For this entry we calculated the band gaps of 10 crystals that contain cadmium, using PBE0@PBE as implemented in GPAW 26.7.0. Keep in mind that the geometries were taken from a PBEsol relaxation done beforehand. The mean atomic mass is not a calculated result. It follows directly from the formula.

| crystal | structure | band gap (eV) | mean atomic mass (u) |
|---|---|---|---|
| Cd5HgTe5S | Cm | 1.75 | 119 |
| ZnCd3Se4 | Cm | 2.27 | 90 |
| Cd5SnSe4S2 | P3m1 | 1.88 | 88 |
| Cd6TeSe2S3 | Cm | 2.00 | 88 |
| Cd2P3I | C2/c | 2.44 | 74 |
| CdSnO3 | C2/m | 2.92 | 56 |
| Sr2CdTeO6 | C2/m | 3.96 | 51 |
| MgZn2CdS4 | Pm | 3.87 | 49 |
| MgZn4CdS6 | C2 | 3.96 | 49 |
| MgZn2CdO4 | Amm2 | 3.05 | 41 |

If you sort by mean atomic mass, you will see the band gap fall as the mean atomic mass rises for most of the crystals, though not for every one. For Sr2CdTeO6 and MgZn2CdO4 the rule breaks down. The mean atomic mass is 51 u for Sr2CdTeO6 and 41 u for MgZn2CdO4, while the band gap is 3.96 eV for Sr2CdTeO6 and 3.05 eV for MgZn2CdO4, so the band gap of Sr2CdTeO6 is larger. If we take only the 3 crystals that contain magnesium, the band gap averages 3.63 eV. Over the remaining crystals it averages 2.46 eV.